# The band gaps of crystals of space group P-42m

I ran PBE calculations in CP2K 2026.2 for 11 crystals of space group P-42m, and the table gives the band gaps that came out of them. For the structures themselves I relied on a prior relaxation with PBEsol. The column for mean atomic mass needs no calculation. It follows from the formula of each crystal. As a rule, PBE gives band gaps that are smaller than measured ones.

```
crystal   band gap (eV)  mean atomic mass (u)
YTi2AlN4           0.00                 33.46
Si14GePb           0.20                 42.06
Ga2FeS4            0.00                 46.22
Cu8SO3             0.64                 49.04
ZrHf3O8            4.53                 62.89
InCuO              0.00                 64.79
Ag8SO3             0.21                 78.58
In5CuSe8           0.15                 90.67
NbAg3Se4           0.73                 91.55
Ga2FeTe4           0.00                100.81
Au8SO3             0.42                137.98
```

The series Cu8SO3 0.64 eV, Ag8SO3 0.21 eV, Au8SO3 0.42 eV differs in a single element, taken from successive rows of one group, yet the band gap does not move steadily one way. Knowing the mean atomic mass of a crystal in this table tells me little about its band gap.